### Calculated band gaps of crystals that contain selenium

This table summarises the band gaps of 20 crystals that contain selenium. The values are not measured but were calculated with HISS in the unnamed code. The geometries were not optimised in this step, having previously been relaxed with HSE06. The column of mean atomic mass is obtained from the formula of each crystal rather than from the calculations.

\begin{tabular}{lrr}
\hline
crystal & band gap (eV) & mean atomic mass (u) \\
\hline
SnPb6Se7 (R-3m) & 0.704 & 137 \\
Li2HgSiSe4 (I-4) & 3.319 & 70 \\
CdSn4Se5 (I4/m) & 0.471 & 98 \\
GeSe2 (I-42d) & 3.004 & 77 \\
Ag2SiSe3 (Cmc2\_1) & 2.034 & 80 \\
ZnSe (P6\_222) & 2.105 & 72 \\
Pb5Te3Se2 (R-3m) & 1.049 & 158 \\
Li2HgSiSe4 (Ama2) & 2.433 & 70 \\
Ag2SeO4 (Fddd) & 3.310 & 51 \\
ZnCd2Se3 (I2\_12\_12\_1) & 1.394 & 88 \\
SrAlGaSe4 (P4/nbm) & 3.153 & 71 \\
La2SeNF (C2/m) & 3.427 & 78 \\
Mg2ZnCdSe4 (I-42m) & 3.067 & 68 \\
SiSe2 (C222\_1) & 3.258 & 62 \\
CuBSe2 (I-42d) & 2.771 & 58 \\
ZnInAsSe (R3m) & 1.296 & 84 \\
InHgPSe (R3m) & 0.938 & 106 \\
Cd3Hg2SeS4 (I-4m2) & 1.384 & 95 \\
MgGeSe3 (R-3) & 0.885 & 67 \\
Zn2CdSe3 (I2\_12\_12\_1) & 1.648 & 80 \\
\hline
\end{tabular}

At the extremes of the table are La2SeNF, whose band gap of 3.427 eV is the largest band gap listed, and CdSn4Se5, whose band gap of 0.471 eV is the smallest band gap. The band gap and the mean atomic mass move in opposite directions in most cases, though not in every pair of crystals. One departure concerns Ag2SiSe3 and MgGeSe3. With a band gap of 2.034 eV, Ag2SiSe3 exceeds MgGeSe3 (0.885 eV), while its mean atomic mass, at 80 u, is higher than that of MgGeSe3, at 67 u.